Calculations with LDA in VASP were carried out for 19 crystals of three elements. The table gives the resulting effective electron mass and electronic permittivity.

| crystal | electron mass (mₑ) | electronic relative permittivity |
|---|---|---|
| MgZnSe2 (P3m1) | 0.13 | 6.027 |
| Zn2SeS (P3m1) | 0.14 | 6.655 |
| AlIn3O6 (R3) | 0.22 | 4.465 |
| AlInO3 (R32) | 0.28 | 4.038 |
| SiGe5N8 (I-4) | 0.28 | 5.403 |
| Sc2InN3 (P-3m1) | 0.32 | 9.539 |
| InAlN2 (R-3m) | 0.34 | 7.079 |
| HfGeO4 (Cmmm) | 0.36 | 4.642 |
| Sr2IBr3 (P-6m2) | 0.40 | 2.854 |
| Ag3AuS2 (R32) | 0.40 | 10.053 |
| MgSiO3 (R-3) | 0.41 | 3.125 |
| Mg5ZnO6 (P-3m1) | 0.42 | 3.354 |
| Th2TeN2 (I4/mmm) | 0.47 | 10.220 |
| SrZrO3 (cubic perovskite) | 0.47 | 4.627 |
| Lu2MgO4 (I4/mmm) | 0.49 | 4.479 |
| TiPtSn (half-Heusler) | 0.55 | 19.929 |
| RbLaO2 (R-3m) | 0.65 | 3.875 |
| ZrTiO4 (I-4m2) | 0.69 | 5.615 |
| HfSiO4 (I-4m2) | 1.62 | 3.888 |

The effective electron mass ranges from 0.13 mₑ for MgZnSe2 to 1.62 mₑ for HfSiO4. In this table, the electronic permittivity shows no clear dependence on the effective electron mass. For the 3 crystals that contain silicon, the effective electron mass averages 0.77 mₑ. The corresponding figure for the other crystals is 0.40 mₑ.